The density of states near the Fermi level and maximum atomic spin moment of point defects in crystals that contain vanadium

We report the calculated density of states near the Fermi level and maximum atomic spin moment of 9 point defects in crystals that contain vanadium. All values come from r2SCAN runs in the unnamed code. These calculations start from structures relaxed with PBEsol.

```
crystal     crystal structure                                                   defect  DOS within 0.4 eV of the Fermi level (states/eV per atom)  max. spin moment of an atom (μB)
VMnO4                    Cmmm                                                 12.5% Ti                                                      0.227                             2.635
TiV3O8                   P2/m                                                 16.7% Sc                                                      0.275                             0.918
V3CrO8                   Cmmm                               Ta-doped, cell of 24 atoms                                                      0.277                             2.191
VO2                  P4_2/mnm                               Bi-doped, cell of 24 atoms                                                      0.357                             0.888
Ti5VO10                  Amm2                                                     5% N                                                      0.400                             1.693
VClO                        –                       O vacancy, sheet, cell of 23 atoms                                                      0.454                             1.583
V3As2Se3                P-62m                               Te-doped, cell of 24 atoms                                                      0.480                             1.460
NbVC2                   P-6m2                                N-doped, cell of 36 atoms                                                      0.505                             0.675
VCr2Te4SeS                  –  V-on-Cr antisite (6-fold site), sheet, cell of 27 atoms                                                      0.536                             2.447
```

Across these crystals, the density of states near the Fermi level does not follow the maximum atomic spin moment in any evident way. The highest density of states near the Fermi level belongs to the V-on-Cr antisite in VCr2Te4SeS (0.536 states/eV per atom), the lowest to VMnO4 with 12.5% Ti (0.227 states/eV per atom). Crystals that contain oxygen, 6 in number, average 0.332 states/eV per atom in density of states near the Fermi level, while the rest average 0.507 states/eV per atom.